## Computed volume per atom and density for crystals of space group P-4m2 that contain nitrogen

I computed the volume per atom and density for 14 crystals of space group P-4m2 that contain nitrogen with PET-OMAD-S, using UPET, and collect the results in the following table. Unlike the other columns, the mean atomic mass comes from the formula and not from any calculation.

```
crystal	volume per atom (Å³)	mean atomic mass (u)	density (g/cm³)
In4SbP2N	24.4	82	5.6
CsHfCuN2	18.9	81	7.1
GaIn3As2N2	20.0	74	6.2
Ga2SbN	18.6	69	6.1
AlIn5N6	14.6	57	6.5
InAsN2	14.5	54	6.3
NaCuMoN2	14.4	42	4.8
B2SbN	11.7	39	5.6
AlGa2AsN4	12.1	37	5.1
YAlN2	13.8	36	4.3
KTiCuN2	15.5	36	3.8
ScAl2Ga3N6	11.5	33	4.7
B2AsN	9.5	28	4.8
B2PN	8.7	17	3.2
```

In this table CsHfCuN2 has the highest density, 7.1 g/cm³, and B2PN the lowest, 3.2 g/cm³. Crystals with a higher density mostly have a higher mean atomic mass as well. The tendency does not hold for AlIn5N6 and In4SbP2N: although the density of AlIn5N6 (6.5 g/cm³) is higher than that of In4SbP2N (5.6 g/cm³), the mean atomic mass of AlIn5N6 (57 u) is lower than that of In4SbP2N (82 u). I find In4SbP2N less dense than AlIn5N6 despite its heavier atoms. This follows from the room each atom occupies, 24.4 Å³ in In4SbP2N against 14.6 Å³ in AlIn5N6. A further exception is B2AsN against YAlN2: B2AsN has the higher density (4.8 g/cm³ versus 4.3 g/cm³), but its mean atomic mass is lower, at 28 u compared with 36 u. Density is mean atomic mass over volume per atom. The mean mass is higher for YAlN2, but its volume per atom of 13.8 Å³ exceeds the 9.5 Å³ of B2AsN by enough to make YAlN2 less dense.

I cannot tell from these calculations whether every crystal here can actually be made. Some of them are known only on paper.